Table of Debye temperature, heat capacity at 300 K and volume per atom for crystals that contain indium

This table gives the Debye temperature, heat capacity at 300 K and volume per atom of 9 crystals that contain indium. The values come from PET-OMAD-S calculations run in UPET 0.3.1. The mean atomic mass was taken from the formula, not from the calculations.

```
crystal     structure  elastic Debye temperature (K)  isobaric heat capacity at 300 K (J/(K·mol of atoms))  volume per atom (Å³)  mean atomic mass (u)
Ga3InSb4        P-43m                          224.6                                                    24                29.999                   101
In4As3P         P-43m                          245.6                                                    24                27.521                    89
Sc6In2CN        Fm-3m                          516.3                                                    22                17.731                    53
GaInP2            R3m                          322.0                                                    22                22.750                    62
In3BP4          P-43m                          347.9                                                    22                21.163                    60
Sc6InSnB2       Fm-3m                          446.0                                                    22                19.662                    52
AlIn4P5         I-4m2                          312.5                                                    22                24.311                    64
Ga2InSbAs2      I-4m2                          252.2                                                    24                26.447                    88
YInPd2        Heusler                          231.5                                                    25                18.695                   104
```

The largest value of the Debye temperature is 516.3 K, for Sc6In2CN. The smallest is 224.6 K, for Ga3InSb4. A higher Debye temperature tends to go with a lower mean atomic mass. The rule does not hold for every pair. Against the trend, the mean atomic mass of Sc6In2CN is higher than that of Sc6InSnB2, at 53 u against 52 u. This holds although the Debye temperature of Sc6In2CN is higher, at 516.3 K against 446.0 K.